## Calculated estimated Vickers hardness, minimum optical phonon frequency and formation energy of crystals of space group Pmm2

For each of 8 crystals of space group Pmm2, the file records the estimated Vickers hardness, minimum optical phonon frequency and formation energy as calculated with LDA using CP2K 2026.2.

<table>
<tr><th>crystal</th><th>estimated Vickers hardness (GPa)</th><th>min. optical phonon at Γ (cm⁻¹)</th><th>formation energy (eV/atom)</th></tr>
<tr><td>Al4SbAsP2</td><td>6.4</td><td>72.0</td><td>-0.450</td></tr>
<tr><td>Si7Sn</td><td>8.9</td><td>82.4</td><td>0.060</td></tr>
<tr><td>Al3BAs2P2</td><td>8.1</td><td>75.3</td><td>-0.312</td></tr>
<tr><td>B4SbAsP2</td><td>20.4</td><td>140.9</td><td>-0.074</td></tr>
<tr><td>In4Sb3P</td><td>3.7</td><td>37.0</td><td>-0.115</td></tr>
<tr><td>In3BAs2P2</td><td>4.5</td><td>48.1</td><td>-0.016</td></tr>
<tr><td>GaInSbAs</td><td>4.5</td><td>47.2</td><td>-0.158</td></tr>
<tr><td>GaIn3Sb2As2</td><td>3.9</td><td>36.6</td><td>-0.142</td></tr>
</table>

- There is a broad tendency for a higher estimated Vickers hardness to go with a higher minimum optical phonon frequency.
- One counter-example is GaIn3Sb2As2, whose estimated Vickers hardness of 3.9 GPa is higher than the 3.7 GPa of In4Sb3P. Even so, its minimum optical phonon frequency is lower, at 36.6 cm⁻¹ compared with 37.0 cm⁻¹.
- Of the crystals in the table, 4 contain indium. Their mean estimated Vickers hardness is 4.2 GPa, whereas the others average 10.9 GPa.